# A table of gold-doped crystals with their distance to the site's neighbours and substitution energy

In this exercise we examine 15 gold-doped crystals. The table reports their distance to the site's neighbours and substitution energy, each calculated with PET-OMat-S as implemented in UPET.

\begin{tabular}{lrrrr}
\hline
crystal & crystal structure & defect & mean distance to neighbours (Å) & substitution energy (eV) \\
\hline
NaZnSb & P4/nmm & Au-doped, cell of 24 atoms & 2.8712 & 0.017 \\
SmCu4Ag & F-43m & Au-doped, cell of 24 atoms & 3.0170 & -0.614 \\
Zr2Rh & I4/mcm & Au-doped, cell of 24 atoms & 2.8632 & 0.430 \\
Na3In2Ag & Fd-3m & Au-doped, cell of 24 atoms & 2.9671 & -0.557 \\
In2FeS4 & spinel & Au-doped, cell of 28 atoms & 2.4899 & 0.489 \\
NiPd5 & P-3m1 & Au-doped, cell of 24 atoms & 2.8014 & -0.159 \\
CoNi3Si8 & Pm-3m & Au-doped, cell of 24 atoms & 2.5108 & 2.237 \\
Pt2Ge & P-62m & Au-doped, cell of 27 atoms & 2.9050 & 0.429 \\
ThPd & Pnma & Au-doped, cell of 32 atoms & 3.0981 & 0.229 \\
KPt2Se3 & R-3m & Au-doped, cell of 24 atoms & 2.6471 & 1.410 \\
BaPtSi3 & I4mm & Au-doped, cell of 25 atoms & 2.5919 & 1.148 \\
Pd2Si & P-62m & Au-doped, cell of 27 atoms & 2.5294 & 1.157 \\
HgS & zinc blende & Au-doped, cell of 54 atoms & 2.4903 & 0.889 \\
WSi2 & P6\_222 & Au-doped, cell of 27 atoms & 2.6923 & 1.421 \\
LiPd2Ge & Heusler & Au-doped, cell of 32 atoms & 2.6714 & 0.749 \\
\hline
\end{tabular}

Among these crystals, Au-doped ThPd has the largest distance to the site's neighbours and Au-doped In2FeS4 the smallest. On the whole, crystals with a larger distance to the site's neighbours have a lower substitution energy. One exception is Au-doped WSi2. Its distance to the site's neighbours of 2.6923 Å exceeds the 2.4899 Å of Au-doped In2FeS4, while its substitution energy, at 1.421 eV, is higher than that of Au-doped In2FeS4, at 0.489 eV. A second exception is found in Au-doped Pt2Ge and Au-doped NiPd5: Au-doped Pt2Ge has the larger distance to the site's neighbours (2.9050 Å against 2.8014 Å), yet its substitution energy of 0.429 eV is higher than that of Au-doped NiPd5, which is -0.159 eV. For the 4 crystals that contain silicon, the mean distance to the site's neighbours amounts to 2.5811 Å, compared with 2.8020 Å for the remainder of the table. A comparison of Au-doped In2FeS4 and Au-doped CoNi3Si8 is instructive. Their distances to the site's neighbours nearly coincide, at 2.4899 Å and 2.5108 Å, while their substitution energies are 0.489 eV and 2.237 eV. The defect energies are for neutral defects, with atoms exchanged with the pure elements.